### Mean nearest-neighbour distance and density of crystals that contain selenium

Calculations with SCAN+rVV10 in VASP provide the mean nearest-neighbour distance and density of the 13 crystals that contain selenium shown in the table below.

```
crystal,structure,mean nearest-neighbour distance (Å),density (g/cm³)
TiSe2,P4_2/mnm,2.49,5.1
CdGeSe2,P4/mmm,2.81,6.4
GeSe2,I-42d,2.37,4.8
Ge2SeS,R-3m,2.73,5.2
ZrTiSe3S3,Pm,2.39,4.6
MgGaInSe4,R3m,2.52,4.9
In2TeSe,Fmmm,2.89,6.0
PbSe,CsCl type,3.24,9.1
Sn2SeS,R-3m,2.93,5.7
LiTaSe3,R3c,2.46,6.5
Bi2TeSe2,Cm,2.93,7.5
PbSe2,Pbcn,2.61,6.6
CdSe,zinc blende,2.64,5.6
```

Of the crystals listed, PbSe has the highest density, at 9.1 g/cm³, and ZrTiSe3S3 the lowest density, at 4.6 g/cm³. The mean nearest-neighbour distance and the density rise together in most cases, though not in every pair of crystals. One departure concerns Ge2SeS and LiTaSe3. With a mean nearest-neighbour distance of 2.73 Å, Ge2SeS exceeds LiTaSe3 (2.46 Å), while its density, at 5.2 g/cm³, is lower than that of LiTaSe3, at 6.5 g/cm³.